**Computed minimum direct gaps of selected crystals that contain zinc**

This table lists the minimum direct gaps of 13 crystals that contain zinc, calculated with PBEsol in FLEUR. Prior to these calculations, all structures had been relaxed using PBE. The mean atomic mass is determined by the formula and is therefore independent of the method used. Whether all of these crystals can be made is beyond what such calculations show, and some of them exist only on paper.

| crystal | structure | minimum direct gap (eV) | mean atomic mass (u) |
|---|---|---|---|
| ZnF2 | rutile | 3.4 | 34.46 |
| MgZnTe2 | P-4m2 | 1.4 | 86.22 |
| ZnS2 | Pa-3 | 1.7 | 43.17 |
| MgZnO2 | Cmmm | 1.9 | 30.42 |
| ZnSe | wurtzite | 1.1 | 72.18 |
| ZnIn2SiO6 | R-3 | 1.5 | 41.91 |
| Zn4HgTeSe4 | Imm2 | 0.3 | 90.56 |
| ZnCd2SeS2 | Imm2 | 0.8 | 72.22 |
| HfZnIn2O6 | R-3 | 2.2 | 56.95 |
| ZnCdSe2 | P-4m2 | 0.6 | 83.93 |
| ZnS | wurtzite | 1.9 | 48.72 |
| ZnBeSe2 | P3m1 | 2.0 | 58.08 |
| ScZn2CuSe4 | I-42m | 1.3 | 69.39 |

Values of the minimum direct gap lie between 0.3 eV, for Zn4HgTeSe4, and 3.4 eV, for ZnF2. In general, a larger minimum direct gap is accompanied by a lower mean atomic mass, with some exceptions. ZnBeSe2 and ZnIn2SiO6 run against the tendency: with a minimum direct gap of 2.0 eV against 1.5 eV, ZnBeSe2 has the larger minimum direct gap, whereas its mean atomic mass, 58.08 u against 41.91 u, is higher. The mean minimum direct gap is 1.0 eV for the 6 crystals that contain selenium and 2.0 eV for the rest of the table.